The table lists the density and mean nearest-neighbour distance of 9 crystals of space group Cmmm, calculated with SevenNet-l3i5 in SevenNet.

| crystal | density (g/cm³) | mean nearest-neighbour distance (Å) |
|---|---|---|
| MgZn3O4 | 5.87 | 2.15 |
| Co3Ir | 13.14 | 2.53 |
| TaV2MoO8 | 6.13 | 1.98 |
| TaWSi4 | 9.27 | 2.66 |
| MoTe2O9 | 4.53 | 1.93 |
| MnAl4NiIr2 | 9.42 | 2.56 |
| NbMo3 | 9.64 | 2.72 |
| Nb2O5 | 4.37 | 1.96 |
| CrCuF4 | 4.02 | 2.00 |

The density and the mean nearest-neighbour distance tend to go up and down together across the table. Compare TaWSi4 and Co3Ir: the mean nearest-neighbour distance is larger for TaWSi4 (2.66 Å as opposed to 2.53 Å), yet the density of TaWSi4 is lower, at 9.27 g/cm³ against 13.14 g/cm³. With nearly identical mean nearest-neighbour distance (2.53 Å for Co3Ir, 2.56 Å for MnAl4NiIr2), the two crystals still show a clear difference in density: 13.14 g/cm³ and 9.42 g/cm³ respectively. Splitting the table, the 4 crystals that contain oxygen give a mean density of 5.22 g/cm³, while the others give 9.10 g/cm³. The density is highest for Co3Ir, at 13.14 g/cm³, and lowest for CrCuF4, at 4.02 g/cm³.